Using UPET at the PET-OMat-S level, we calculated the volume per atom, density and formation energy of 7 crystals of space group P-3m1 that contain platinum. The results are tabulated below. The mean atomic mass column is taken from the formula rather than from the calculations.

<table>
<tr><th>crystal</th><th>volume per atom (Å³)</th><th>mean atomic mass (u)</th><th>density (g/cm³)</th><th>formation energy (eV/atom)</th></tr>
<tr><td>Co3Pt2</td><td>13.12</td><td>113.39</td><td>14.35</td><td>0.054</td></tr>
<tr><td>PdPt</td><td>15.50</td><td>150.75</td><td>16.15</td><td>0.020</td></tr>
<tr><td>Rb2PtC2</td><td>27.12</td><td>78.01</td><td>4.78</td><td>-0.138</td></tr>
<tr><td>Cs2PtC2</td><td>30.00</td><td>96.98</td><td>5.37</td><td>-0.147</td></tr>
<tr><td>K2PtC2</td><td>24.59</td><td>59.46</td><td>4.01</td><td>-0.155</td></tr>
<tr><td>In3Pt2</td><td>20.84</td><td>146.92</td><td>11.71</td><td>-0.466</td></tr>
<tr><td>Ga3Pt2</td><td>17.04</td><td>119.87</td><td>11.68</td><td>-0.589</td></tr>
</table>

In terms of volume per atom, the extremes are Cs2PtC2 (30.00 Å³) and Co3Pt2 (13.12 Å³). Sorting the table by density shows the volume per atom generally decreasing, with some exceptions. For Cs2PtC2 and K2PtC2 the pattern is reversed: Cs2PtC2 has the higher density (5.37 g/cm³ vs 4.01 g/cm³) but the larger volume per atom (30.00 Å³ vs 24.59 Å³). Cs2PtC2 is the denser of the two even though it has the larger volume per atom. The reason is that its atoms are heavier on average, at 96.98 u against 59.46 u for K2PtC2.